**Computed maximum gap near the Fermi level and maximum atomic spin moment of point defects in crystals that contain tellurium**

The table contains 10 point defects in crystals that contain tellurium together with their maximum gap near the Fermi level and maximum atomic spin moment, which were calculated with PBE0 in VASP. The crystal structures used here had been relaxed beforehand with PBE.

```
crystal     crystal structure                        defect  max. gap near the Fermi level (eV)  max. spin moment of an atom (μB)
MnZn2Te3                 Imm2     I-doped, cell of 36 atoms                               2.052                             4.475
RbFeTe2                  C2/c  Rb vacancy, cell of 31 atoms                               1.179                             3.525
BeCdTeSe                 P3m1    Sb-doped, cell of 36 atoms                               1.492                             0.163
MgTe                 wurtzite  Mg vacancy, cell of 35 atoms                               2.482                             0.298
HgCdTe2                   R3m  Cd vacancy, cell of 27 atoms                               0.337                             0.250
Y2MgTe4                 P-6m2   Y vacancy, cell of 27 atoms                               1.256                             0.906
Mn2Cd3Te5                 R3m    Bi-doped, cell of 30 atoms                               0.578                             4.528
CdTe                 wurtzite    In-doped, cell of 36 atoms                               0.963                             0.121
ZnCdTe2                  P3m1                      5.56% As                               1.141                             0.142
AlGaAg2Te4                I-4    Co-doped, cell of 32 atoms                               0.874                             2.263
```

I looked for a link between maximum atomic spin moment and maximum gap near the Fermi level but found none that was clear in these data.